## Computed densities of states near the Fermi level for crystals that contain zirconium

The values in the table below are the densities of states near the Fermi level of 14 crystals that contain zirconium, calculated with WC using GPAW. The geometries come from an earlier relaxation with r2SCAN, not from these calculations. Unlike the other columns, the mean atomic mass was not calculated but simply taken from the formula.

```
crystal      structure  DOS within 0.2 eV of the Fermi level (states/eV per atom)  mean atomic mass (u)
ZrO              P-62m                                                       0.05                  53.6
ZrSnSe4           Cmmm                                                       0.20                  87.6
SrZrNi2Sb2         R3m                                                       0.23                  90.0
Zr3HfCN3          P3m1                                                       0.27                  63.3
Zr2HfN3          P-3m1                                                       0.31                  67.2
Zr2AlC        P6_3/mmc                                                       0.35                  55.4
ZrPdTe4          P-3m1                                                       0.36                 118.0
ZrNbWC3           P3m1                                                       0.36                  67.3
ZrPtRuSi2        I-4m2                                                       0.38                  88.7
Zr2HfTiN2           Pm                                                       0.48                  72.8
ZrH           P4_2/mmc                                                       0.55                  46.1
ZrRu3N4           C2/m                                                       0.57                  56.3
Zr3CoPd2Ge3       Amm2                                                       0.71                  84.8
ZrTi5C2N2           C2                                                       0.78                  38.3
```

Of all the crystals in the table, ZrTi5C2N2 has the highest density of states near the Fermi level, at 0.78 states/eV per atom, while ZrO has the lowest, at 0.05 states/eV per atom. In this set of crystals, knowing the mean atomic mass tells you little about the density of states near the Fermi level.

Keep in mind that these calculations say nothing about whether every one of these crystals can be made, and some are known only on paper.